For 18 films that contain iron we have calculated the work function, maximum atomic spin moment and mean nearest-neighbour distance with PBEsol, using the unnamed plane-wave code, and the results are collected in the following table.

| crystal | crystal structure | film | work function (eV) | max. spin moment of an atom (μB) | mean nearest-neighbour distance (Å) |
|---|---|---|---|---|---|
| RbFeCl3(10-10) | P6_3/mmc | 12.2 Å | 3.85 | 3.40 | 2.61 |
| MnFe2(10-10) | P-3m1 | 13.6 Å | 4.16 | 3.03 | 2.36 |
| Fe4Ni(100) | C2/m | 11.5 Å | 4.25 | 2.74 | 2.38 |
| FeSn(10-10) | P6/mmm | 16.5 Å | 4.36 | 2.11 | 2.58 |
| Fe3CoNi3(100) | Imm2 | 3.7 Å | 4.42 | 2.82 | 2.33 |
| FeGe(001) | P2_13 | 11.5 Å | 4.48 | 1.89 | 2.35 |
| MnFeNiPt(11-20) | R3m | 8.0 Å | 4.50 | 3.86 | 2.45 |
| MnFe3Ni(100) | – | 12 Å, Mn at the surface | 4.53 | 2.43 | 2.39 |
| Fe2CoNiB2(110) | Fmm2 | 7.1 Å | 4.63 | 2.53 | 2.02 |
| Fe2MoB4(001) | Immm | 18.7 Å | 4.69 | 1.53 | 1.93 |
| FeCo2Ni2(100) | – | 11 Å, Co at the surface | 4.74 | 2.63 | 2.40 |
| FeNi2(110) | I4/mmm | 3.5 Å | 4.83 | 2.90 | 2.38 |
| Fe3Co5Ag2(110) | – | 10 Å, Ag at the surface | 4.87 | 2.69 | 2.38 |
| Fe6Co5Ni(010) | Cmmm | 17.8 Å | 4.94 | 2.86 | 2.40 |
| FeCo(110) | CsCl type | 7.9 Å | 5.00 | 2.84 | 2.38 |
| Fe3Pt(111) | Cu3Au type | 10.6 Å | 5.05 | 2.82 | 2.58 |
| FeCo2Pt(110) | Pmmm | 4.2 Å | 5.21 | 2.78 | 2.43 |
| MgFeF4(100) | Cmmm | 10.0 Å | 5.25 | 3.45 | 1.98 |

The maximum atomic spin moment is largest for MnFeNiPt(11-20), where it reaches 3.86 μB, and smallest for Fe2MoB4(001), where it comes to 1.53 μB. Within this set of crystals, the mean nearest-neighbour distance and the maximum atomic spin moment vary without any clear connection between them. Splitting the table into the 3 crystals that contain platinum and those that do not, we find mean values of the maximum atomic spin moment of 3.15 μB and 2.66 μB respectively.